We calculated the formation energy, shear modulus and mean nearest-neighbour distance of 7 crystals of two elements with PBEsol, using GPAW 26.7.0. The results are collected in the table. The column for mean atomic mass came from the formula alone, not from the calculations.

```
crystal           mean atomic mass (u)  formation energy (eV/atom)  shear modulus (GPa)  mean nearest-neighbour distance (Å)
BaS2 (C2/c)                         67                      −1.483                   13                                 2.45
OsSi (P2_13)                       109                      −0.395                   87                                 2.38
Mg3Sb2 (P-3m1)                      63                      −0.381                   20                                 2.87
Mn3Ge (Pm-3n)                       59                      −0.070                   83                                 2.31
TaAs (rock salt)                   128                      −0.017                   48                                 2.61
Ta3Nb (Fm-3m)                      159                       0.003                   64                                 2.84
Ge3C5 (P-43m)                       35                       0.679                  180                                 1.77
```

Ge3C5 came out with the highest shear modulus, 180 GPa, while BaS2 had the lowest shear modulus, 13 GPa. As a tendency, a larger mean nearest-neighbour distance went with a lower shear modulus in this table. An exception to this was found in Ta3Nb compared with BaS2: 2.84 Å against 2.45 Å for the mean nearest-neighbour distance, which is larger for Ta3Nb, but 64 GPa against 13 GPa for the shear modulus, which is higher for Ta3Nb.